Data brief: surface energy and mean nearest-neighbour distance of films with (10-10) faces

The surface energy and mean nearest-neighbour distance of 9 films with (10-10) faces were computed at the PET-OMat-S level with UPET. The table below gives the results.

```
crystal       crystal structure    film  surface energy (J/m²)  mean nearest-neighbour distance (Å)
RbC8(10-10)              P6/mmm   4.3 Å                   1.99                               1.4794
BP(10-10)              wurtzite   5.5 Å                   1.48                               1.8909
ZnS(10-10)             wurtzite  13.1 Å                   0.38                               2.3123
MgS(10-10)               P6_3mc  10.4 Å                   0.84                               2.3849
Ni(10-10)                   hcp  12.9 Å                   2.06                               2.4423
RuRe(10-10)                R-3m   6.3 Å                   2.90                               2.6082
Ru(10-10)                   hcp  11.8 Å                   2.83                               2.6344
GaSb(10-10)            wurtzite  11.2 Å                   0.38                               2.6622
Na3Sb(10-10)           P6_3/mmc   9.3 Å                   0.55                               2.9922
```

Across the entries, the surface energy and the mean nearest-neighbour distance varied without a clear pattern between them.